# Films with (100) faces compared by surface energy and mean nearest-neighbour distance

Here we turn to 8 films with (100) faces. Their surface energy and mean nearest-neighbour distance, as calculated with EAM in LAMMPS, are listed in the table that follows.

\begin{tabular}{lrrrr}
\hline
crystal & crystal structure & film & surface energy (J/m²) & mean nearest-neighbour distance (Å) \\
\hline
CoNiPd(100) & I4mm & 3.9 Å & 1.994 & 2.4818 \\
FeNi4Pd2(100) & C2/m & 12.7 Å & 1.837 & 2.5078 \\
Ni2Cu5(100) & C2/m & 8.2 Å & 2.437 & 2.5135 \\
NiPd(100) & Pmmn & 5.4 Å & 1.811 & 2.5233 \\
PdPt(100) & P4/nmm & 8.2 Å & 2.127 & 2.6698 \\
TaAl2Ni(100) & I-4m2 & 7.6 Å & 1.310 & 2.6723 \\
Ag3Pd(100) & Pnnm & 10.0 Å & 1.080 & 2.7878 \\
ZrTi(100) & Pmmn & 9.2 Å & 1.562 & 2.9755 \\
\hline
\end{tabular}

The surface energy ranges from 1.080 J/m² for Ag3Pd(100) up to 2.437 J/m² for Ni2Cu5(100). The table suggests that the surface energy generally runs against the mean nearest-neighbour distance: crystals whose mean nearest-neighbour distance is larger mostly have a surface energy that is lower. Looking closely, Ni2Cu5(100) and CoNiPd(100) do not fit the pattern. The mean nearest-neighbour distance is 2.5135 Å for Ni2Cu5(100) and 2.4818 Å for CoNiPd(100), while the surface energy is 2.437 J/m² for Ni2Cu5(100) and 1.994 J/m² for CoNiPd(100), so the surface energy of Ni2Cu5(100) is higher. The crystals Ni2Cu5(100) and NiPd(100) have nearly the same mean nearest-neighbour distance, 2.5135 Å and 2.5233 Å, yet their surface energy differs clearly, at 2.437 J/m² for Ni2Cu5(100) and 1.811 J/m² for NiPd(100).